Using GPAW and the PBE method, we computed the formation energy, mean nearest-neighbour distance and density for 8 crystals that contain carbon, and the table gathers them in one place. The mean atomic mass was not computed in the calculations but derived from the formula.

| crystal | mean atomic mass (u) | formation energy (eV/atom) | mean nearest-neighbour distance (Å) | density (g/cm³) |
|---|---|---|---|---|
| Ge11C (P3m1) | 67.6 | 0.25 | 2.3695 | 5.11 |
| Hf4ZnPbC2 (P-6m2) | 126.3 | -0.62 | 2.4779 | 12.05 |
| CaB2C2 (I4/mcm) | 17.1 | -0.38 | 1.7736 | 2.66 |
| HfGeSnC (Pmm2) | 95.5 | 0.34 | 2.3048 | 7.50 |
| Zr2Ge3Pb4C3 (P3m1) | 105.4 | 0.57 | 2.5268 | 7.59 |
| TaMo4CN4 (P-6m2) | 63.3 | -0.47 | 2.1895 | 10.15 |
| V4AlC3 (P6_3/mmc) | 33.3 | -0.54 | 2.1273 | 5.23 |
| HfTiC2 (C2/m) | 62.6 | -0.88 | 2.2232 | 9.05 |

The largest mean nearest-neighbour distance belongs to Zr2Ge3Pb4C3 (2.5268 Å), while CaB2C2 has the smallest (1.7736 Å). As a rule of thumb, the mean nearest-neighbour distance follows the mean atomic mass here. A crystal whose mean atomic mass is higher mostly has a mean nearest-neighbour distance that is larger. One exception is Hf4ZnPbC2. Its mean atomic mass of 126.3 u is higher than the 105.4 u of Zr2Ge3Pb4C3, but its mean nearest-neighbour distance, at 2.4779 Å, is smaller than that of Zr2Ge3Pb4C3, at 2.5268 Å.